**Crystals that contain tellurium: volume per atom, elastic constant C33 and density**

Below are the volume per atom, elastic constant C33 and density of 13 crystals that contain tellurium. They were calculated with SIESTA 5.4.2, using PBEsol+D3.

```
crystal             volume per atom (Å³)  C33 (GPa)  density (g/cm³)
MgTe (wurtzite)                     32.9      53.66              3.8
Zn4TeS3 (P3m1)                      20.6     143.73              4.9
Ga2TeSe (P-6m2)                     27.1      42.79              5.3
Ga2TeSe (R3m)                       26.9      42.80              5.3
Zn3Te2S (I-4m2)                     24.0      92.17              5.6
P2Te2Se (R-3m)                      23.5      60.97              5.6
Zn3Te2Se (P3m1)                     26.1      96.28              5.6
Cd5TeSe2S2 (I-4m2)                  26.7      69.15              5.7
InTe (P6_3/mmc)                     34.8      50.14              5.8
GaIn3Te4 (P3m1)                     33.0      27.79              5.8
ZnCdTe2 (P3m1)                      30.9      88.96              5.8
Cd2HgTe2Se (I-4m2)                  31.9      58.74              6.6
InBiTeSe2 (R3m)                     27.3      64.68              7.4
```

Volume per atom and elastic constant C33 tended to move in opposite directions: where the volume per atom was larger, the elastic constant C33 was mostly lower. One exception was MgTe: its volume per atom was larger than that of Ga2TeSe (P-6m2) (32.9 Å³ against 27.1 Å³), yet its elastic constant C33 was higher (53.66 GPa against 42.79 GPa). The 4 crystals that contain zinc had a mean elastic constant C33 of 105.28 GPa, the others one of 52.30 GPa.